# Density and volume per atom of crystals with the fluorite structure: calculated values

This table gives calculated values of the density and volume per atom for 14 crystals with the fluorite structure. The calculations used SevenNet-0 and were carried out in SevenNet. Of the quantities listed, the mean atomic mass alone is taken from the formula and not from the calculations.

| crystal | density (g/cm³) | mean atomic mass (u) | volume per atom (Å³) |
|---|---|---|---|
| ZnF2 | 5.314 | 34 | 10.8 |
| BeF2 | 3.253 | 16 | 8.0 |
| CuIr2 | 16.184 | 149 | 15.3 |
| SrH2 | 2.974 | 30 | 16.7 |
| EuF2 | 6.257 | 63 | 16.8 |
| SrF2 | 4.134 | 42 | 16.8 |
| BaF2 | 4.715 | 58 | 20.6 |
| CrH2 | 5.194 | 18 | 5.8 |
| WSi2 | 7.857 | 80 | 16.9 |
| CaH2 | 1.769 | 14 | 13.2 |
| CoRu2 | 10.417 | 87 | 13.9 |
| MgF2 | 3.287 | 21 | 10.5 |
| AuPd2 | 11.442 | 137 | 19.8 |
| CaF2 | 3.085 | 26 | 14.0 |

The largest volume per atom in the table belongs to BaF2, with 20.6 Å³. The smallest volume per atom is that of CrH2, with 5.8 Å³. The table shows a tendency for the volume per atom to increase along with the mean atomic mass, such that crystals with a higher mean atomic mass mostly have a larger volume per atom. One deviation concerns CuIr2 and BaF2. The mean atomic mass is higher for CuIr2, at 149 u against 58 u, but the volume per atom of CuIr2, 15.3 Å³, is smaller than that of BaF2, 20.6 Å³. For the crystals BeF2 8.0 Å³, MgF2 10.5 Å³, CaF2 14.0 Å³, SrF2 16.8 Å³, BaF2 20.6 Å³, related by substitution of one element down a group of the periodic table, each step brings an increase in the volume per atom.